This table gives the densities of 16 crystals that contain oxygen as calculated with PBEsol+D3(BJ) in VASP. Unlike the other columns, the mean atomic mass needs no calculation. It is fixed by the chemical formula. These results say nothing about whether every crystal listed can be made. Some are known only from calculations.

\begin{tabular}{lrrr}
\hline
crystal & structure & density (g/cm³) & mean atomic mass (u) \\
\hline
BPO4 & I-4 & 2.8 & 17.63 \\
Al2O3 & P-6m2 & 3.4 & 20.39 \\
CaO & rock salt & 3.5 & 28.04 \\
CaO & I4\_1md & 3.6 & 28.04 \\
PbHNO4 & P1 & 5.2 & 40.89 \\
SrZrO3 & cubic perovskite & 5.4 & 45.37 \\
BaTiO3 & P1 & 6.2 & 46.64 \\
SnO & Pmn2\_1 & 6.7 & 67.35 \\
SnO2 & rutile & 6.9 & 50.24 \\
KTaO3 & cubic perovskite & 7.1 & 53.61 \\
HfIn4SiO6 & C2 & 7.2 & 63.49 \\
LaBiSe2O & P4/nmm & 7.4 & 104.37 \\
GdO & zinc blende & 7.9 & 86.62 \\
PbO2 & rutile & 9.5 & 79.73 \\
HfO2 & P4\_2/nmc & 11.0 & 70.16 \\
HfO2 & Pnma & 12.3 & 70.16 \\
\hline
\end{tabular}

Of all crystals in the table, HfO2 (Pnma) has the highest density, at 12.3 g/cm³, and BPO4 the lowest, at 2.8 g/cm³. Crystals with a higher mean atomic mass tend to have a higher density as well.

Compare LaBiSe2O with HfO2 (Pnma): although LaBiSe2O has the higher mean atomic mass, 104.37 u as opposed to 70.16 u, its density (7.4 g/cm³) is lower than that of HfO2 (Pnma) (12.3 g/cm³). Why is LaBiSe2O less dense than HfO2 (Pnma) when its atoms are heavier? They take up more room, at 23.41 Å³ per atom against 9.50 Å³. Averaged over the 3 crystals that contain hafnium, the density is 10.2 g/cm³, and over the remaining ones it is 5.8 g/cm³.